### Computed lattice parameter c and density of crystals with the wurtzite structure

The following table gives calculated lattice parameter c and density for 14 crystals with the wurtzite structure. The calculations used r2SCAN+D4 as implemented in the unnamed code. The mean atomic mass is determined by the formula and is independent of the calculations.

| crystal | mean atomic mass (u) | c (Å) | density (g/cm³) |
|---|---|---|---|
| MgO | 20 | 5.01 | 2.86 |
| ZnS | 49 | 6.22 | 4.18 |
| BN | 12 | 4.20 | 3.52 |
| AlP | 29 | 6.33 | 2.36 |
| CdS | 72 | 6.74 | 4.78 |
| SiC | 20 | 5.04 | 3.24 |
| GaN | 42 | 5.17 | 6.18 |
| AlN | 20 | 4.96 | 3.30 |
| GaSb | 96 | 7.10 | 5.59 |
| InP | 73 | 6.82 | 4.75 |
| InN | 64 | 5.70 | 6.92 |
| BP | 21 | 5.28 | 3.00 |
| CdTe | 120 | 7.56 | 5.72 |
| GaP | 50 | 6.31 | 4.18 |

Crystals with a higher density generally have a higher mean atomic mass as well. Take BN and AlP. The density of BN is higher, 3.52 g/cm³ against 2.36 g/cm³, but its mean atomic mass, 12 u, is lower than that of AlP, 29 u.

Heavier atoms would by themselves raise the density of AlP relative to BN. They occupy more room, however (20.37 Å³ against 5.86 Å³ per atom), and this makes AlP the less dense crystal. InN shows the highest density in the table (6.92 g/cm³), while AlP shows the lowest density (2.36 g/cm³). Averaged over the 3 crystals that contain gallium, the density is 5.32 g/cm³, compared with 4.06 g/cm³ for the remaining entries. Moving down the group in the series BP 3.00 g/cm³, AlP 2.36 g/cm³, GaP 4.18 g/cm³, InP 4.75 g/cm³ alters the density without a consistent rise or fall.